## Crystals that contain hafnium: formation energy, elastic constant C13 and longitudinal speed of sound

UPET calculations at the PET-OMAD-S level gave the formation energy, elastic constant C13 and longitudinal speed of sound of the 16 crystals that contain hafnium listed here. Unlike the other columns, the mean atomic mass follows directly from the formula.

```
crystal	mean atomic mass (u)	formation energy (eV/atom)	C13 (GPa)	longitudinal speed of sound (km/s)
HfSnS4 (I-4)	70.91	-0.7338	12.66	2.3
Sc3Hf (P-6m2)	78.34	0.0041	35.87	4.1
Hf2Cd (I4/mmm)	156.46	-0.1079	61.51	3.3
ZrHf2C2N (I4mm)	81.04	-1.3610	86.75	6.4
Hf2TaC3 (I4/mmm)	95.66	-0.9412	89.31	6.0
Hf2SN2 (P6_3/mmc)	83.41	-1.9031	99.54	5.3
HfSiC2 (R3m)	57.65	0.0018	100.43	5.7
Hf2SiC (R-3m)	99.27	-0.8113	111.10	4.9
ZrHfTiN3 (P-6m2)	59.93	-1.8677	120.07	6.9
HfTi2SiC4 (P3m1)	43.79	-0.1206	134.98	6.2
Zr3Hf2NbN6 (P3m1)	67.30	-1.8282	136.78	6.7
ZrHf4C5 (R-3m)	86.52	-0.9945	137.90	6.1
Hf2VCN2 (P3m1)	74.66	-1.4213	164.85	6.3
Hf5CN4 (R-3m)	96.05	-1.7859	173.67	5.9
HfNb3B8 (P6/mmm)	45.31	-0.8593	176.77	7.9
Zr2Hf2Ti3N7 (R3m)	55.79	-1.9267	182.67	7.1
```

The elastic constant C13 tends to be higher where the longitudinal speed of sound is higher. One exception: ZrHf2C2N has a higher longitudinal speed of sound than Hf5CN4 (6.4 km/s against 5.9 km/s), while its elastic constant C13 is lower (86.75 GPa against 173.67 GPa).